# Computed surface energy, electron affinity and mean nearest-neighbour distance for a set of films that contain tellurium

Here you find 9 films that contain tellurium with their surface energy, electron affinity and mean nearest-neighbour distance, each calculated with PBEsol in the unnamed plane-wave code.

| crystal | crystal structure | film | surface energy (J/m²) | electron affinity (eV) | mean nearest-neighbour distance (Å) |
|---|---|---|---|---|---|
| KAgTe(100) | P4/nmm | 14.2 Å | 0.3 | 2.703 | 2.97 |
| Mg2TeS(11-20) | P3m1 | 6.4 Å | 0.4 | 3.142 | 2.52 |
| MgZnTe2(110) | I-42d | 11.1 Å | 0.3 | 3.434 | 2.64 |
| Zn4BeTe2Se3(100) | Imm2 | 8.1 Å | 0.4 | 3.568 | 2.39 |
| MgHgTe2(110) | I-42d | 6.8 Å | 0.3 | 3.786 | 2.75 |
| MgZnHgTe3(11-20) | P3m1 | 11.2 Å | 0.3 | 3.967 | 2.68 |
| Ga2GeTe(110) | I-42d | 12.6 Å | 0.6 | 4.070 | 2.50 |
| GaInTe2(11-20) | R-3m | 4.2 Å | 0.2 | 4.762 | 2.79 |
| PtSnTe4(110) | Imma | 11.4 Å | 0.3 | 4.789 | 2.69 |

Of all entries, KAgTe(100) shows the largest mean nearest-neighbour distance (2.97 Å) and Zn4BeTe2Se3(100) the smallest (2.39 Å). In general, a higher surface energy goes with a smaller mean nearest-neighbour distance in this table. KAgTe(100) and GaInTe2(11-20) go against the tendency. The surface energy of KAgTe(100) is higher (0.3 J/m², compared with 0.2 J/m²), and still its mean nearest-neighbour distance is larger: 2.97 Å compared with 2.79 Å.